Below are 8 crystals of two elements with their product of resistivity and mean free path and Drude plasma energy. All values come from PBEsol calculations run in the unnamed code.

| crystal | resistivity × mean free path (×10⁻¹⁶ Ω m²) | Drude plasma energy (eV) |
|---|---|---|
| NbCu (NiAs type) | 22.66 | 2.91 |
| YAl2 (cubic Laves) | 17.40 | 3.50 |
| Li3In2 (R-3m) | 16.83 | 5.43 |
| LiAu (NiAs type) | 15.41 | 5.73 |
| ZnGa2 (fluorite) | 7.71 | 9.34 |
| WMo (Cmmm) | 6.93 | 8.13 |
| VMo (CsCl type) | 5.98 | 8.02 |
| RuMo (R-3m) | 4.67 | 8.74 |

Sorting by Drude plasma energy roughly reverses the order by product of resistivity and mean free path: a higher Drude plasma energy mostly goes with a smaller product of resistivity and mean free path. Compare ZnGa2 and VMo: the Drude plasma energy of ZnGa2 is higher (9.34 eV against 8.02 eV), while its product of resistivity and mean free path of 7.71 ×10⁻¹⁶ Ω m² is larger than the 5.98 ×10⁻¹⁶ Ω m² of VMo.